Calculated maximum shift of a host atom, defect formation energy and outward shift of the neighbours of tin vacancies in crystals that contain tin

Calculations with PET-OMat-S in UPET give the maximum shift of a host atom, defect formation energy and outward shift of the neighbours listed below for 12 tin vacancies in crystals that contain tin.

| crystal | crystal structure | defect | max. shift of a host atom (Å) | defect formation energy (eV) | mean outward shift of neighbours (Å) |
|---|---|---|---|---|---|
| Sn3Pb3Se5S | P3m1 | Sn vacancy (site 2 of 3), cell of 35 atoms | 0.199 | 0.780 | 0.14 |
| Ge2SnTe2Se | P3m1 | Sn vacancy, cell of 23 atoms | 0.377 | 0.825 | 0.12 |
| AuSn | Cmcm | Sn vacancy, −1.5% biaxial strain in the (11-20) plane, cell of 31 atoms | 0.169 | 0.836 | 0.02 |
| Sn4PbTe5 | I4/mmm | Sn vacancy (site 1 of 2), cell of 29 atoms | 0.153 | 0.889 | 0.08 |
| Si2Ge3Sn | P3m1 | Sn vacancy, cell of 23 atoms | 0.582 | 1.605 | −0.44 |
| Co3Ag3Sn2 | R-3m | Sn vacancy, cell of 31 atoms | 0.449 | 1.873 | −0.03 |
| TiSn3TeS7 | R3m | Sn vacancy, cell of 23 atoms | 1.817 | 2.110 | 0.35 |
| Si5Sn3 | Cmm2 | Sn vacancy (next to 3 Si and 1 Sn), cell of 31 atoms | 0.780 | 2.235 | −0.46 |
| Si7Sn3 | R3m | Sn vacancy (site 3 of 3), cell of 29 atoms | 0.617 | 2.582 | −0.56 |
| Si2GeSnC2 | P3m1 | Sn vacancy, cell of 23 atoms | 0.220 | 3.546 | 0.12 |
| ZnSnN2 | R3m | Sn vacancy, cell of 27 atoms | 0.337 | 5.381 | 0.21 |
| SiSn3O8 | Cmmm | Sn vacancy (site 1 of 2), cell of 23 atoms | 0.160 | 9.910 | 0.08 |

No clear connection between the defect formation energy and the maximum shift of a host atom can be seen among these crystals. The defect formation energy is highest for the Sn vacancy in SiSn3O8, at 9.910 eV, and lowest for the Sn vacancy in Sn3Pb3Se5S, at 0.780 eV. All defects considered are neutral. Their energies are given for atoms exchanged with the pure elements.